The table lists the effective hole mass and band gap of 8 crystals that contain nitrogen, calculated with PBE in CP2K. Before these calculations, the structures were relaxed with PBEsol.

```
crystal               hole mass (mₑ)  band gap (eV)
B3P2N (Imm2)                     0.3            0.7
YSc2AlN4 (Pm)                    0.5            1.6
YScIn2N4 (Cm)                    0.6            1.2
Y2Sc2GaN5 (R3m)                  0.6            0.4
Y2Al2Ga3N7 (R3m)                 0.7            0.9
Y2Al2In3N7 (R3m)                 0.9            1.4
AlCuBrN (I2_12_12_1)             1.2            0.4
ScAl3Ga2N6 (Cm)                  1.6            3.1
```

Across this table, the band gap gives no clear guide to the effective hole mass.